## Mean nearest-neighbour distance and density for a set of crystals that contain phosphorus

Calculations with CP2K 2026.2 at the PBE+D3(BJ) level furnish the mean nearest-neighbour distance and density of the 19 crystals that contain phosphorus collected in the following table. It should be borne in mind that the mean atomic mass follows from the formula rather than from the calculations.

```
crystal,structure,mean atomic mass (u),mean nearest-neighbour distance (Å),density (g/cm³)
BPS4,I222,28,1.9544,2.24
SiP2,Pa-3,30,2.2332,3.27
AlGa2P2N,P3m1,40,2.1384,3.90
AlGa3P4,P-43m,45,2.3612,3.67
GaP,wurtzite,50,2.3601,4.12
Al2Ga2SbP3,P3m1,51,2.3994,3.79
Ga2AsP,Cm,61,2.3898,4.71
Ga2AsP,P-4m2,61,2.3985,4.70
AlGaSbP,P3m1,62,2.4475,4.21
Al4Sb3P,Pmm2,63,2.5238,3.91
Ca4AsPI2,C2/m,65,2.9630,3.68
Ca4SbPI2,C2/m,71,2.9841,3.78
InP,P4/nmm,73,2.6939,5.61
Ga2In4As3P3,Cm,76,2.5073,5.01
Sr2SnSbP2,P4mm,80,2.6717,4.67
In2AsP,Cm,84,2.5830,5.12
BaCd2P2,P-3m1,85,2.7838,5.54
Sr2SnBiP2,P4mm,94,2.7036,5.36
Hg2PF,R3m,113,2.4923,7.83
```

Of the crystals in the table, Ca4SbPI2 has the largest mean nearest-neighbour distance, at 2.9841 Å, and BPS4 the smallest, at 1.9544 Å. A higher mean atomic mass tends to accompany a larger mean nearest-neighbour distance in this table.

Compare Hg2PF with Ca4AsPI2: the mean atomic mass is higher for Hg2PF (113 u, against 65 u), whereas the mean nearest-neighbour distance is smaller (2.4923 Å, against 2.9630 Å). Likewise, In2AsP has a higher mean atomic mass than Ca4SbPI2 (84 u and 71 u respectively), but the mean nearest-neighbour distance of In2AsP, at 2.5830 Å, is smaller than that of Ca4SbPI2, at 2.9841 Å.